The following table gives calculated values of density of states near the Fermi level, mean nearest-neighbour distance, surface energy and net spin moment per atom for 9 films that contain silver. The calculations were carried out in VASP at the PBEsol level.

\begin{tabular}{lrrrrrr}
\hline
crystal & crystal structure & film & DOS within 0.2 eV of the Fermi level (states/eV per atom) & mean nearest-neighbour distance (Å) & surface energy (J/m²) & net moment per atom (μB) \\
\hline
CrAgTeSe(11-20) & R3m & 8.6 Å & 0.44 & 2.47 & 0.153 & 0.750 \\
CrAgTe2(11-20) & P-3m1 & 8.3 Å & 0.33 & 2.67 & 0.519 & 0.750 \\
CeAgSb2(100) & P4/nmm & 4.4 Å & 1.89 & 2.86 & 1.008 & 0.218 \\
TiAg3(111) & Cu3Au type & 7.1 Å & 1.29 & 2.85 & 1.105 & 0.474 \\
TiAg2Au(110) & P4/mmm & 4.8 Å & 0.75 & 2.78 & 1.143 & 0.351 \\
CoCuAg2(100) & Ama2 & 8.6 Å & 0.93 & 2.51 & 1.250 & 0.406 \\
CoAg(10-10) & R-3m & 6.2 Å & 1.14 & 2.48 & 1.266 & 0.869 \\
CoCu3Ag(010) & Imm2 & 7.2 Å & 0.91 & 2.49 & 1.744 & 0.328 \\
Co2Ag(110) & I4/mmm & 5.7 Å & 0.85 & 2.41 & 1.880 & 1.189 \\
\hline
\end{tabular}

The calculated net spin moment per atom reaches its largest value for Co2Ag(110), namely 1.189 μB, and its smallest for CeAgSb2(100), namely 0.218 μB. Crystals with a larger net spin moment per atom tend to have a smaller mean nearest-neighbour distance, although the trend is not strict. One pair that departs from this trend is TiAg3(111) and CoCu3Ag(010). Although the net spin moment per atom of TiAg3(111) is larger (0.474 μB compared with 0.328 μB), its mean nearest-neighbour distance of 2.85 Å is larger than the 2.49 Å found for CoCu3Ag(010).